### Computed values: change in volume per atom, maximum gap near the Fermi level and distance to the site's neighbours of indium-doped crystals that contain sulfur

Here we look at 10 indium-doped crystals that contain sulfur. For each one, the table gives the change in volume per atom, maximum gap near the Fermi level and distance to the site's neighbours as calculated with PBEsol using GPAW.

| crystal | crystal structure | defect | change in volume (%) | max. gap near the Fermi level (eV) | mean distance to neighbours (Å) |
|---|---|---|---|---|---|
| Ga2HgS4 | I-4 | In-doped, cell of 35 atoms | 1.4 | 1.536 | 2.54 |
| MgCdS2 | P3m1 | In-doped, cell of 36 atoms | 1.1 | 1.694 | 2.56 |
| SnSeS | I4_1md | In-doped, cell of 24 atoms | −0.6 | 0.324 | 2.69 |
| MgCdTeS | R3m | In-doped, cell of 28 atoms | 1.2 | 0.618 | 2.69 |
| CdS | zinc blende | In-doped, cell of 32 atoms | 1.1 | 0.879 | 2.52 |
| TiSn3S8 | R-3m | In-doped, cell of 24 atoms | −0.1 | 0.469 | 2.62 |
| Zn2CdS3 | P3m1 | In-doped, cell of 36 atoms | 1.0 | 1.049 | 2.54 |
| Cd6SeS5 | Cm | In-doped, cell of 36 atoms | 1.0 | 0.865 | 2.59 |
| MgZn2CdS4 | Amm2 | In-doped, cell of 32 atoms | 1.8 | 1.504 | 2.60 |
| HfSnS4 | Imma | In-doped, cell of 24 atoms | 0.1 | 0.405 | 2.62 |

One trend stands out: when the change in volume per atom is larger, the maximum gap near the Fermi level is in most cases larger too. Exceptions do occur, such as In-doped MgCdTeS compared with In-doped Zn2CdS3. With 1.2 % against 1.0 %, In-doped MgCdTeS has the larger change in volume per atom, but its maximum gap near the Fermi level (0.618 eV) is smaller than that of In-doped Zn2CdS3 (1.049 eV). Likewise, comparing In-doped MgZn2CdS4 and In-doped MgCdS2 shows that the tendency does not always hold. The change in volume per atom is larger for In-doped MgZn2CdS4 (1.8 %) than for In-doped MgCdS2 (1.1 %), but the maximum gap near the Fermi level is smaller for In-doped MgZn2CdS4 (1.504 eV) than for In-doped MgCdS2 (1.694 eV). If we average separately, the 3 crystals that contain tin reach a mean maximum gap near the Fermi level of 0.399 eV, and the rest reach 1.164 eV. A quick scan shows that the maximum gap near the Fermi level ranges from 0.324 eV for In-doped SnSeS up to 1.694 eV for In-doped MgCdS2.